Calculations with PBEsol in VASP give the electron affinity and band gap for each of the 9 films with (11-20) faces in the table.

| crystal | crystal structure | film | electron affinity (eV) | band gap (eV) |
|---|---|---|---|---|
| Al3In2SbAs4(11-20) | R3m | 6.3 Å | 4.84 | 0.31 |
| GaAlSb2(11-20) | P3m1 | 6.5 Å | 4.61 | 0.39 |
| GaAuTe2(11-20) | R3m | 8.9 Å | 4.38 | 0.50 |
| GaIn2As3(11-20) | P3m1 | 8.4 Å | 4.00 | 0.95 |
| CdSnAs2(11-20) | R-3m | 4.0 Å | 3.96 | 1.12 |
| ZnHgSeS(11-20) | R3m | 4.0 Å | 3.94 | 1.82 |
| ZnBeCdSe3(11-20) | P3m1 | 5.9 Å | 3.85 | 1.96 |
| Al4GaSb3P2(11-20) | R3m | 4.2 Å | 3.81 | 1.52 |
| NaYbS2(11-20) | R-3m | 3.9 Å | 2.68 | 3.09 |

Crystals with a larger band gap tend to have a smaller electron affinity, though not without exception. The trend does not hold for ZnHgSeS(11-20) and Al4GaSb3P2(11-20). Although ZnHgSeS(11-20) has the larger band gap, 1.82 eV compared with 1.52 eV, its electron affinity of 3.94 eV is larger than that of Al4GaSb3P2(11-20), 3.81 eV. Averaged over the 3 crystals that contain antimony, the electron affinity comes to 4.42 eV, compared with 3.80 eV for the rest.